Calculations with PBEsol in GPAW supplied the maximum shift of a host atom, defect formation energy, outward shift of the neighbours and density of states near the Fermi level shown for the 13 point defects in crystals that contain gallium in this table.

\begin{tabular}{lrrrrrr}
\hline
crystal & crystal structure & defect & max. shift of a host atom (Å) & defect formation energy (eV) & mean outward shift of neighbours (Å) & DOS within 0.4 eV of the Fermi level (states/eV per atom) \\
\hline
YScTa2Ga4As4 & C222 & Ta vacancy, cell of 23 atoms & 0.178 & 1.954 & 0.08 & 0.480 \\
Ga3InC3 & P-6m2 & C vacancy (5-fold site), cell of 27 atoms & 0.182 & -0.229 & 0.07 & 0.237 \\
LaLu2Ga4In5 & Pmm2 & La-on-In antisite (site 5 of 5), cell of 24 atoms & 0.307 & 0.719 & 0.06 & 0.473 \\
GaMo2C & P6\_3/mmc & Mo-on-Ga antisite, cell of 32 atoms & 0.032 & 1.713 & 0.01 & 0.625 \\
ZrAl2Ga & I4/mmm & Ga-on-Al antisite, cell of 36 atoms & 0.032 & -0.082 & 0.00 & 0.328 \\
Al2GaAs3 & C2/m & As-on-Ga antisite, cell of 30 atoms & 0.035 & 0.365 & 0.00 & 0.415 \\
TiGa3 & I4/mmm & Ti-on-Ga antisite (site 2 of 2), cell of 36 atoms & 0.094 & -0.382 & 0.00 & 0.403 \\
Li2Ga & Cmcm & Ga-on-Li antisite (8-fold site), cell of 36 atoms & 0.061 & -0.305 & -0.01 & 0.227 \\
ScTaGa2Pt2 & Pmc2\_1 & Ga-on-Sc antisite, cell of 24 atoms & 0.409 & 2.455 & -0.04 & 0.592 \\
Al7Ga & Cmmm & Al vacancy (next to 11 Al and 1 Ga), cell of 31 atoms & 0.092 & 0.757 & -0.05 & 0.407 \\
NbVGa6 & C2/m & Ga vacancy (next to 8 Ga, 2 Nb and 2 V), cell of 23 atoms & 0.145 & 1.315 & -0.05 & 0.385 \\
Al2Ga & C2/c & Al vacancy (site 2 of 2), cell of 35 atoms & 0.150 & 0.409 & -0.06 & 0.402 \\
GaIn2Se4 & – & Se vacancy (next to 1 Ga), sheet, cell of 27 atoms & 1.378 & 0.599 & -0.47 & 0.210 \\
\hline
\end{tabular}

At 2.455 eV, the defect formation energy of the Ga-on-Sc antisite in ScTaGa2Pt2 is the highest listed, whereas that of the Ti-on-Ga antisite in TiGa3, at −0.382 eV, is the lowest. Crystals with a higher density of states near the Fermi level tend to have a higher defect formation energy as well, though the trend is not strict. Not every pair follows it, however. For the Ti-on-Ga antisite in TiGa3 the density of states near the Fermi level is 0.403 states/eV per atom and for the Se vacancy in GaIn2Se4 it is 0.210 states/eV per atom, so the Ti-on-Ga antisite in TiGa3 has the higher density of states near the Fermi level, but its defect formation energy of −0.382 eV is lower than the 0.599 eV found for the Se vacancy in GaIn2Se4. Although the Ti-on-Ga antisite in TiGa3 and the Al vacancy in Al7Ga are almost equal in density of states near the Fermi level (0.403 states/eV per atom and 0.407 states/eV per atom), they differ markedly in defect formation energy (−0.382 eV and 0.757 eV).